The elastic constant C13, formation energy and Poisson's ratio given here for 15 crystals that contain selenium came from PBE+D3(BJ) calculations run in the unnamed code.

```
crystal           C13 (GPa)  formation energy (eV/atom)  Poisson's ratio
Hf4SeS7 (P3m1)            8                       -1.65             0.21
Zr2SeS3 (P3m1)            9                       -1.59             0.21
Hf3Se2S4 (P-3m1)          9                       -1.57             0.21
HfSeS (P-3m1)             9                       -1.51             0.21
ZrTeSe (P3m1)            13                       -1.11             0.20
Nb2SeS3 (P3m1)           12                       -1.09             0.33
HfTeSe (P3m1)            11                       -1.07             0.20
TiTeSe (P3m1)            17                       -0.92             0.22
Mo2Se3S (P-3m1)          12                       -0.76             0.20
Ti2Te3Se (P3m1)          23                       -0.68             0.35
NbSnSe2S2 (P3m1)         12                       -0.66             0.24
Al3Ga5Se8 (P3m1)         10                       -0.60             0.25
Al4Te2SeS (P3m1)         12                       -0.48             0.25
PtTeSe (P3m1)            48                       -0.38             0.27
SnTeSe (P3m1)            49                       -0.22             0.43
```

The highest elastic constant C13 in the table belonged to SnTeSe (49 GPa), the lowest to Hf4SeS7 (8 GPa). In most pairs of crystals, the one with the higher formation energy also had the higher elastic constant C13. An example that did not follow was Al3Ga5Se8 against ZrTeSe. The formation energy was -0.60 eV/atom for Al3Ga5Se8 and -1.11 eV/atom for ZrTeSe, yet the elastic constant C13 of Al3Ga5Se8 (10 GPa) was lower than that of ZrTeSe (13 GPa). The 7 crystals that contain tellurium had a mean elastic constant C13 of 25 GPa, the others one of 10 GPa. For the series TiTeSe 17 GPa, ZrTeSe 13 GPa, HfTeSe 11 GPa, where one element was replaced by the next heavier one in its group each time, the elastic constant C13 fell throughout.